Computed Poisson's ratio, density, elastic constant C12 and elastic constant C33 for crystals that contain tin

Below are 10 crystals that contain tin. The Poisson's ratio, density, elastic constant C12 and elastic constant C33 shown for them are PET-OMat-S results from UPET.

```
crystal	Poisson's ratio	density (g/cm³)	C12 (GPa)	C33 (GPa)
PtSnS4 (P-4m2)	0.24	5.4	17.22	68.1
CdSnN2 (P-4m2)	0.31	6.7	47.57	167.9
Co3Au3Sn2 (P-6m2)	0.42	12.7	104.65	177.3
Au5Pd3Sn8 (P-3m1)	0.40	10.4	73.83	124.7
CuPd2Sn (P4/mmm)	0.35	10.4	106.76	182.6
Mg3Sn (P6_3/mmc)	0.35	3.5	34.55	66.4
NdSn2Pb (P4/mmm)	0.38	8.6	41.65	60.7
Si2Ge2Sn (R3m)	0.22	4.3	32.36	127.8
LaOs3Sn2 (P6/mmm)	0.35	12.9	133.84	321.6
MoSn3S8 (R-3m)	0.23	4.0	17.37	83.5
```

LaOs3Sn2 has the highest density here, 12.9 g/cm³. Mg3Sn has the lowest, 3.5 g/cm³. Put the elastic constant C12 next to the density. Where the elastic constant C12 is higher, the density is mostly higher as well. Compare Mg3Sn with PtSnS4. The elastic constant C12 is 34.55 GPa for Mg3Sn and 17.22 GPa for PtSnS4. The density is 3.5 g/cm³ for Mg3Sn and 5.4 g/cm³ for PtSnS4. So here the trend breaks, since the density of Mg3Sn is lower.